Data set of films that contain nitrogen: mean nearest-neighbour distance and minimum direct gap

The table below gives mean nearest-neighbour distance and minimum direct gap for 8 films that contain nitrogen, calculated with r2SCAN using the unnamed plane-wave code.

| crystal | crystal structure | film | mean nearest-neighbour distance (Å) | minimum direct gap (eV) |
|---|---|---|---|---|
| AlBN2(010) | Pmc2_1 | 15.1 Å | 1.657 | 2.620 |
| LiSiNO(100) | Pca2_1 | 13.1 Å | 1.694 | 4.298 |
| Hf2CN4(10-11) | P-3m1 | 8.5 Å | 1.707 | 3.259 |
| Al3GaP2N2(11-20) | P3m1 | 7.0 Å | 2.014 | 1.827 |
| ScN(110) | zinc blende | 10.3 Å | 2.058 | 2.193 |
| Sc3GaIn2N6(010) | C2/m | 14.4 Å | 2.157 | 1.004 |
| In2PN(11-20) | P3m1 | 5.8 Å | 2.212 | 0.879 |
| Y2Sc3In5N10(010) | – | 8 Å, Y at the surface | 2.215 | 0.159 |

The largest minimum direct gap here is that of LiSiNO(100), 4.298 eV, and the smallest is that of Y2Sc3In5N10(010), 0.159 eV. As a rule, the mean nearest-neighbour distance is smaller where the minimum direct gap is larger. This is a tendency, not a strict law. Compare LiSiNO(100) with AlBN2(010). Although LiSiNO(100) has the larger minimum direct gap (4.298 eV, against 2.620 eV), its mean nearest-neighbour distance of 1.694 Å is larger than the 1.657 Å of AlBN2(010). Of the crystals in the table, 3 contain indium. Their minimum direct gap averages 0.681 eV, while the other crystals average 2.839 eV.